### Table of density and lattice parameter a for crystals of space group P6_3mc that contain tellurium

This table holds density and lattice parameter a for 11 crystals of space group P6_3mc that contain tellurium. The values come from MACE-MPA-0+D3(BJ) calculations in MACE. Mean atomic mass comes from the formula, not from the calculations.

| crystal | density (g/cm³) | a (Å) | mean atomic mass (u) |
|---|---|---|---|
| MgTe | 3.83 | 4.5299 | 76.0 |
| MgZnCdTe3 | 5.00 | 4.4957 | 97.5 |
| HgZnTe2 | 6.81 | 4.4752 | 130.3 |
| ZnCdTe2 | 5.66 | 4.4696 | 108.2 |
| ZnTe | 5.59 | 4.3277 | 96.5 |
| BiTeCl | 6.32 | 4.2354 | 124.0 |
| In2TeSe | 5.54 | 4.1517 | 109.1 |
| GaTe | 5.63 | 4.0720 | 98.7 |
| WTeSe | 9.64 | 3.4073 | 130.1 |
| MoTeSe | 7.48 | 3.3990 | 100.8 |
| WTeS | 8.99 | 3.3176 | 114.5 |

MgTe has the largest lattice parameter a in the table (4.5299 Å), and WTeS has the smallest (3.3176 Å). As a rule, a higher density goes with a smaller lattice parameter a in this table. HgZnTe2 runs against this: its density is higher than that of In2TeSe (6.81 g/cm³ against 5.54 g/cm³), but its lattice parameter a is larger (4.4752 Å against 4.1517 Å). BiTeCl and GaTe also deviate. The density of BiTeCl is higher (6.32 g/cm³ against 5.63 g/cm³), but its lattice parameter a, 4.2354 Å, is larger than the 4.0720 Å of GaTe. The 3 crystals that contain selenium have a mean lattice parameter a of 3.6527 Å, the others one of 4.2404 Å.